# Table of elastic constant C12 and shear modulus for crystals of space group P3m1

For 15 crystals of space group P3m1, the elastic constant C12 and shear modulus were calculated with PET-OMat-S, using UPET, and are given in the following table.

| crystal | C12 (GPa) | shear modulus (GPa) |
|---|---|---|
| Zn3HgTe3S | 31.8 | 17.4 |
| Li2ZnSi3 | 60.7 | 42.2 |
| NiAgPdSn | 67.4 | 14.7 |
| InAuPdSb | 70.6 | 17.4 |
| Y3Al2GaN6 | 80.1 | 37.6 |
| NbGe2B | 82.2 | 32.1 |
| InCoAgPd | 87.0 | 28.7 |
| TiGe3C4 | 88.8 | 96.6 |
| ScAl3Ga2N6 | 111.8 | 92.3 |
| VMoC | 124.4 | 115.7 |
| Al3CoPt4 | 130.6 | 52.1 |
| GaBN2 | 172.3 | 118.7 |
| Al3B3PN5 | 184.6 | 92.6 |
| Ta4WCN4 | 187.3 | 195.4 |
| CoNi2PtSi2 | 217.0 | 57.0 |

The shear modulus and the elastic constant C12 tend to rise together across the table. Of VMoC and CoNi2PtSi2, it is VMoC that has the higher shear modulus (115.7 GPa, against 57.0 GPa for CoNi2PtSi2). Its elastic constant C12, however, is lower: 124.4 GPa against 217.0 GPa. A further exception is Li2ZnSi3, whose shear modulus of 42.2 GPa is higher than the 28.7 GPa of InCoAgPd, while its elastic constant C12 of 60.7 GPa is lower than that of InCoAgPd (87.0 GPa).